## Calculated change in volume per atom and distance to the site's neighbours of point defects in crystals that contain tantalum

The following table brings together 6 point defects in crystals that contain tantalum, with change in volume per atom and distance to the site's neighbours for each, as calculated with SevenNet-0 in the program SevenNet 0.13.0.

| crystal | crystal structure | defect | change in volume (%) | mean distance to neighbours (Å) |
|---|---|---|---|---|
| Ti3TaSi8 | Amm2 | 4.17% Sb | 1.67 | 2.73 |
| TaNb3C2N2 | Pm | 12.5% B | 1.20 | 2.32 |
| Ta2Si | I4/mcm | Ge-doped, cell of 24 atoms | 0.62 | 2.66 |
| Ta2Co | I4/mcm | 25% Fe, −1% biaxial strain in the (001) plane | 0.04 | 2.58 |
| TaC | WC type | O-doped, cell of 36 atoms | 0.01 | 2.36 |
| TaMoN2 | P-3m1 | W-doped, cell of 36 atoms | −0.02 | 2.23 |

In most cases, the crystals with the larger distance to the site's neighbours are also the ones with the larger change in volume per atom. Ta2Co with 25% Fe and TaNb3C2N2 with 12.5% B go against the tendency: Ta2Co with 25% Fe has the larger distance to the site's neighbours of the two (2.58 Å against 2.32 Å), while its change in volume per atom is smaller (0.04 % against 1.20 %).